## Outward shift of the neighbours and maximum shift of a host atom of silicon vacancies

We tabulate the outward shift of the neighbours and maximum shift of a host atom for 12 silicon vacancies. Every entry was calculated. The method is PET-OMat-S, and the program is UPET 0.3.1.

\begin{tabular}{lrrrr}
\hline
crystal & crystal structure & defect & mean outward shift of neighbours (Å) & max. shift of a host atom (Å) \\
\hline
Hf2MoSiC4 & P3m1 & Si vacancy, cell of 31 atoms & 0.736 & 1.4 \\
BaPtSi3 & I4mm & Si vacancy (5-fold site), cell of 24 atoms & 0.396 & 0.4 \\
AlSiP3 & Pnma & Si vacancy, cell of 39 atoms & 0.210 & 0.5 \\
BaSi6N8O & Imm2 & Si vacancy (next to 3 N and 1 O), cell of 31 atoms & 0.138 & 0.3 \\
BaSi2 & P6/mmm & Si vacancy, cell of 35 atoms & 0.042 & 0.1 \\
CoNiSi2 & Pmc2\_1 & Si vacancy (next to 4 Co, 2 Ni and 2 Si), cell of 31 atoms & 0.020 & 0.1 \\
TiSi2 & Fddd & Si vacancy, cell of 35 atoms & -0.015 & 0.1 \\
Si2SnC & R3m & Si vacancy (next to 1 C), cell of 27 atoms & -0.043 & 0.5 \\
Ti4Ni3PtSi4 & Pm & Si vacancy (site 1 of 4), cell of 23 atoms & -0.067 & 0.1 \\
SiTe2 & – & Si vacancy, sheet, cell of 23 atoms & -0.290 & 1.2 \\
Si3Ge4Sn & Pmm2 & Si vacancy (site 2 of 2), cell of 31 atoms & -0.305 & 0.6 \\
Si6Ge3Sn & R3m & Si vacancy (site 5 of 6), cell of 29 atoms & -0.547 & 2.1 \\
\hline
\end{tabular}

The outward shift of the neighbours does not follow the maximum shift of a host atom in any clear way here.